**Calculated Debye temperature, basal-plane phonon-limited resistivity at 300 K and Poisson's ratio of crystals of space group I4/mmm that contain vanadium**

The table below lists the Debye temperature, basal-plane phonon-limited resistivity at 300 K and Poisson's ratio of 7 crystals of space group I4/mmm that contain vanadium, all calculated with PBEsol in the unnamed code.

| crystal | elastic Debye temperature (K) | basal-plane phonon-limited resistivity at 300 K (μΩ cm) | Poisson's ratio |
|---|---|---|---|
| Ti3VC4 | 964.0 | 27.8 | 0.21 |
| Ti2VC3 | 960.9 | 34.1 | 0.21 |
| V2In | 454.7 | 11.6 | 0.24 |
| V2Al | 601.9 | 20.4 | 0.24 |
| V2Ga | 504.0 | 20.6 | 0.27 |
| V3Pd2 | 370.2 | 17.9 | 0.36 |
| Nb7V | 244.6 | 25.1 | 0.42 |

If we order the crystals by Debye temperature, the Poisson's ratio mostly falls along the list. Check V2Ga and V2In for yourself. V2Ga has the higher Debye temperature (504.0 K, against 454.7 K for V2In), yet its Poisson's ratio (0.27) is higher than that of V2In (0.24). The series V2Al 0.24, V2Ga 0.27, V2In 0.24 shows that the Poisson's ratio need not vary steadily down a group.